Calculated with G0W0@PBE in VASP: band gaps of 13 crystals of four elements. Geometries were taken from PBE relaxations done before these calculations. The formula alone gives the mean atomic mass. It is not an output of the calculations.

| crystal | structure | mean atomic mass (u) | band gap (eV) |
|---|---|---|---|
| LaAgSO | P3m1 | 74 | 0.909 |
| YSc2InN4 | P4mm | 44 | 1.196 |
| AlIn2BN4 | P3m1 | 40 | 1.234 |
| NaLiV2O4 | P-3m1 | 24 | 1.375 |
| Li2NbPS6 | R3 | 33 | 1.794 |
| NaSn2BiO6 | P4mm | 57 | 2.572 |
| ZrTiPb2O6 | Amm2 | 65 | 2.815 |
| Ba2ScTaO6 | Pmm2 | 60 | 2.854 |
| SrTiAl2O6 | I-42m | 29 | 2.856 |
| Na2TaNbO6 | Fm-3m | 42 | 2.858 |
| KLiNb2O6 | R3 | 33 | 4.148 |
| ZrHf2TiO8 | P-42m | 52 | 5.270 |
| Cs2NaYF6 | Fm-3m | 49 | 10.151 |

Cs2NaYF6 has the largest band gap in the table, 10.151 eV. LaAgSO has the smallest, 0.909 eV. In this table, mean atomic mass and band gap show no clear relation.